### Calculated volume per atom, bulk modulus, transverse speed of sound and shear modulus of crystals of space group I4/mmm

The following table gives the volume per atom, bulk modulus, transverse speed of sound and shear modulus for 14 crystals of space group I4/mmm. Every entry is the result of an r2SCAN calculation performed with the unnamed plane-wave code.

| crystal | volume per atom (Å³) | bulk modulus (GPa) | transverse speed of sound (km/s) | shear modulus (GPa) |
|---|---|---|---|---|
| Ta3NbC4 | 11.1 | 333 | 4.265 | 231.7 |
| Ta2NbC3 | 11.2 | 329 | 4.416 | 237.4 |
| Zr3RuN4 | 11.6 | 266 | 3.835 | 113.5 |
| Zr2HfCN2 | 12.2 | 258 | 4.492 | 183.3 |
| ZrCo2Si2 | 13.3 | 200 | 4.356 | 125.9 |
| NbAl5Ni2 | 13.8 | 149 | 4.327 | 97.3 |
| TaAl3 | 15.6 | 143 | 4.083 | 115.9 |
| ThPd2Ge2 | 18.9 | 139 | 2.173 | 48.9 |
| Cu5Ag3 | 13.7 | 134 | 2.136 | 44.3 |
| Ba3Zr2O7 | 16.1 | 130 | 3.406 | 70.5 |
| BaCu2S2 | 19.1 | 72 | 2.367 | 32.0 |
| Ba2Fe2Se2OF2 | 19.1 | 71 | 2.493 | 35.9 |
| Y2AlIn5 | 23.7 | 62 | 2.113 | 30.5 |
| Ca2Sb | 31.6 | 38 | 2.881 | 29.4 |

Looking down the table, I see that the crystals with a higher shear modulus mostly show a higher transverse speed of sound too. A counterexample: Cu5Ag3 (shear modulus 44.3 GPa, transverse speed of sound 2.136 km/s) and Ca2Sb (shear modulus 29.4 GPa, transverse speed of sound 2.881 km/s). The shear modulus of Cu5Ag3 is higher, yet its transverse speed of sound is lower. Ta3NbC4 and ZrCo2Si2 also run against the tendency: the shear modulus is 231.7 GPa for Ta3NbC4 and 125.9 GPa for ZrCo2Si2, yet the transverse speed of sound is 4.265 km/s for Ta3NbC4 and 4.356 km/s for ZrCo2Si2, so the transverse speed of sound of Ta3NbC4 is lower.